I computed substitution energy, distance to the site's neighbours and change in volume per atom for 10 point defects in crystals that contain gallium with PET-OMat-S, using UPET 0.3.1. The results are in the table.

| crystal | crystal structure | defect | substitution energy (eV) | mean distance to neighbours (Å) | change in volume (%) |
|---|---|---|---|---|---|
| Al5Ga2InN8 | P-42m | Cd-doped, cell of 32 atoms | 5.5 | 2.180 | 3.17 |
| GaAl3N4 | Cm | Cd-doped, cell of 32 atoms | 3.5 | 2.191 | 2.61 |
| AlGaSbAs | Pmm2 | Pb-doped, cell of 32 atoms | 1.1 | 2.857 | 2.24 |
| Al3Ga2InP6 | Cm | Sn-doped, cell of 36 atoms | 1.0 | 2.523 | 1.23 |
| Al3GaIn3As7 | R3m | S-doped, cell of 42 atoms | -0.1 | 2.558 | 0.04 |
| Zn2GaCuS4 | I-42m | Al-doped, cell of 32 atoms | -1.0 | 2.284 | -0.24 |
| GaIn2P3 | P3m1 | Mg-doped, cell of 24 atoms | -0.1 | 2.511 | -0.44 |
| NaLiGaH2 | I4mm | Si-doped, cell of 25 atoms | 0.5 | 1.604 | -0.70 |
| GaIn2As2P | P3m1 | Mg-doped, cell of 24 atoms | -0.1 | 2.561 | -1.08 |
| ZnGaAu | P-62m | Cu-doped, cell of 27 atoms | 0.3 | 2.614 | -1.77 |

A higher substitution energy tends to go with a larger change in volume per atom, though not in every case. Cu-doped ZnGaAu and Al-doped Zn2GaCuS4 go against this. Cu-doped ZnGaAu has the higher substitution energy (0.3 eV against -1.0 eV), yet its change in volume per atom is smaller: -1.77 % against -0.24 %. Of all entries, Cd-doped Al5Ga2InN8 has the highest substitution energy (5.5 eV) and Al-doped Zn2GaCuS4 the lowest (-1.0 eV).

The defects are neutral, and their energies are for atoms exchanged with the pure elements.